VASP 6.6.1 calculations at the HSEsol level provide the band gap and net spin moment per atom listed here for 10 crystals that contain sulfur. Before these calculations, all structures were relaxed with r2SCAN. Mean atomic masses in the table follow from the formulas and are not results of the calculations.

```
crystal       structure  mean atomic mass (u)  band gap (eV)  net moment per atom (μB)
MnSO4              Cmcm                  25.2          4.774                     0.833
MnCu2SiS4        Pmn2_1                  42.3          2.372                     0.625
Mn2Cu4SiGeS8         Pm                  45.1          1.946                     0.625
MnSbS2Br           C2/m                  64.1          1.873                     1.000
CoCu2SiS4         I-42m                  42.8          1.798                     0.000
MnCu2GeS4        Pmn2_1                  47.9          1.773                     0.625
MnAlSbS             R3m                  58.9          1.199                     1.250
Mn4Hg2SeS5         P3m1                  71.7          1.009                     1.667
Fe2TeS6        P4_2/mnm                  48.0          0.000                     0.676
Fe3SO6               R3                  29.6          0.000                     0.400
```

Net spin moment per atom and mean atomic mass tend to rise together here: a higher mean atomic mass mostly comes with a larger net spin moment per atom. One exception is Mn2Cu4SiGeS8: its mean atomic mass is higher than that of MnSO4 (45.1 u against 25.2 u), yet its net spin moment per atom is smaller (0.625 μB against 0.833 μB). Net spin moment per atom ranges from 0.000 μB for CoCu2SiS4 to 1.667 μB for Mn4Hg2SeS5. Averaged over the 7 crystals that contain manganese, the net spin moment per atom is 0.946 μB. For the rest it is 0.359 μB.

It remains open from these calculations whether each crystal can be made. Several of them exist only on paper.